Effective electron mass, volume per atom and effective hole mass of crystals of four elements

The values in this table are effective electron mass, volume per atom and effective hole mass for 9 crystals of four elements, calculated in VASP 6.6.1 at the r2SCAN level.

```
crystal              electron mass (mₑ)  volume per atom (Å³)  hole mass (mₑ)
K4MgAsP (R3m)                       0.2                  37.7            2.24
SnPb2Te2Se (P-3m1)                  0.1                  32.2            0.10
GaInCdSe4 (I-4)                     0.2                  27.4            0.34
Mg3Zn3Se4S2 (P-4m2)                 0.2                  23.3            0.53
ScAl2InS6 (Cm)                      0.5                  20.9            2.12
Pb2CBr2O3 (P4/mbm)                  0.5                  20.0            0.87
Y2AlGa3N6 (Cm)                      0.3                  13.1            1.26
LiLaV2O7 (I-4m2)                    0.5                  11.7            1.34
Sc4AlInN6 (C2/m)                    0.4                  11.2            0.52
```

The volume per atom and the effective electron mass broadly run in opposite directions here. A larger volume per atom usually means a smaller effective electron mass, though not in every case. An example that does not fit is ScAl2InS6 against Y2AlGa3N6: 20.9 Å³ against 13.1 Å³ in volume per atom, but 0.5 mₑ against 0.3 mₑ in effective electron mass, so the effective electron mass of ScAl2InS6 is larger.

At the top end of the volume per atom column sits K4MgAsP with 37.7 Å³. At the bottom end sits Sc4AlInN6 with 11.2 Å³. The 3 crystals that contain aluminium have a mean volume per atom of 15.1 Å³, while the rest average 25.4 Å³.